**Overview of point defects in crystals that contain fluorine with calculated change in volume per atom and distance to the site's neighbours**

This table gives calculated values, not measured ones: the change in volume per atom and distance to the site's neighbours of 13 point defects in crystals that contain fluorine, obtained with SevenNet-l3i5 in SevenNet 0.13.0.

| crystal | crystal structure | defect | change in volume (%) | mean distance to neighbours (Å) |
|---|---|---|---|---|
| CaSnF6 | R-3 | Ga-doped, cell of 32 atoms | -2.466 | 1.934 |
| LiRhF6 | R-3 | Ir-doped, cell of 32 atoms | -0.851 | 1.899 |
| CoNiF4 | Cmmm | Cr-doped, cell of 24 atoms | -0.437 | 1.983 |
| CrF3 | R-3c | H-doped, cell of 32 atoms | -0.219 | 1.910 |
| MgF2 | rutile | H-doped, cell of 24 atoms | -0.086 | 1.995 |
| RbLuF4 | R-3m | Ba-doped, cell of 24 atoms | 0.024 | 2.667 |
| La2Y2N3F3 | Pm | 12.5% Sr | 0.040 | 2.647 |
| Ag2F | CdI2 type | 5.56% Na | 0.225 | 2.203 |
| BeF2 | P6_222 | Cu-doped, cell of 27 atoms | 0.642 | 1.911 |
| Ti2BrNF2 | Pmmm | 25% Te | 0.969 | 2.748 |
| SrClF | P4/nmm | K-doped, cell of 24 atoms | 3.248 | 2.712 |
| CaF2 | fluorite | Cl-doped, cell of 24 atoms | 5.572 | 2.588 |
| PbClF | Pmmn | Se-doped, −2% biaxial strain in the (100) plane, cell of 24 atoms | 5.833 | 2.867 |

In general, the distance to the site's neighbours rises with the change in volume per atom, although not in every case. Cu-doped BeF2 departs from this tendency: its change in volume per atom is larger than that of H-doped MgF2 (0.642 % against -0.086 %), yet its distance to the site's neighbours is smaller (1.911 Å against 1.995 Å).